Crystals of space group I4mm compared by Poisson's ratio and formation energy

For 12 crystals of space group I4mm, the Poisson's ratio and formation energy given here were computed with PET-OMat-S, using UPET 0.3.1.

| crystal | Poisson's ratio | formation energy (eV/atom) |
|---|---|---|
| TaNb3Ge4Bi2Sb2 | 0.255 | -0.17 |
| HfTaNbC3 | 0.233 | -0.74 |
| Li4ZrTi3 | 0.265 | 0.10 |
| HfTi2C2N | 0.210 | -1.19 |
| Al8CoPtRh4Ru2 | 0.275 | -0.92 |
| BaCuGe3 | 0.292 | -0.35 |
| Mn2Fe2Co | 0.264 | 0.05 |
| CaLa3In4 | 0.279 | -0.53 |
| Pt3W4 | 0.390 | -0.09 |
| MnAl4FeMo6 | 0.308 | -0.14 |
| MnFeCo | 0.209 | 0.05 |
| NbNiWSi6 | 0.303 | -0.28 |

No consistent pattern links the formation energy to the Poisson's ratio among these crystals. With a Poisson's ratio of 0.210 for HfTi2C2N and 0.209 for MnFeCo, the two are close in this respect, whereas the formation energy is -1.19 eV/atom for HfTi2C2N and 0.05 eV/atom for MnFeCo. No crystal here exceeds Li4ZrTi3 in formation energy, and none falls below HfTi2C2N, whose value of -1.19 eV/atom compares with 0.10 eV/atom for Li4ZrTi3. The 3 crystals that contain iron have a mean formation energy of -0.01 eV/atom, while the remaining ones average -0.46 eV/atom.